**Change in volume per atom and distance to the site's neighbours computed for point defects in crystals that contain tin**

Values of change in volume per atom and distance to the site's neighbours for 10 point defects in crystals that contain tin follow. They were calculated with MACE-MPA-0 in MACE.

```
crystal     crystal structure                      defect  change in volume (%)  mean distance to neighbours (Å)
Si3Sn3N8                  P-6   C-doped, cell of 28 atoms                 1.299                            1.809
Si3SnO8                  C2/m   B-doped, cell of 36 atoms                 3.765                            2.026
ZnSnO3                   C2/m  Bi-doped, cell of 30 atoms                 1.511                            2.294
Ge7Sn                    Amm2  Al-doped, cell of 32 atoms                -1.175                            2.473
Si2GeSn                  P3m1                    12.5% Ga                 0.870                            2.517
SiSn                      R3m                     6.25% P                -0.356                            2.626
HfSn3S8                  R-3m  In-doped, cell of 24 atoms                 0.423                            2.661
Si5Sn                   I-4m2  Bi-doped, cell of 30 atoms                 0.327                            2.679
Ge2SnTeSe2               P3m1                       25% P                -6.451                            2.759
Ta3Sn                   Pm-3n  Nb-doped, cell of 32 atoms                 0.069                            3.080
```

The distance to the site's neighbours is largest for Nb-doped Ta3Sn (3.080 Å) and smallest for C-doped Si3Sn3N8 (1.809 Å). As the distance to the site's neighbours rises, the change in volume per atom mostly falls. The trend does not hold for In-doped HfSn3S8 and Al-doped Ge7Sn. In-doped HfSn3S8 has the larger distance to the site's neighbours, 2.661 Å against 2.473 Å, but its change in volume per atom is larger, 0.423 % against -1.175 %. For the 5 crystals that contain silicon, the distance to the site's neighbours averages 2.331 Å. The remaining crystals average 2.653 Å.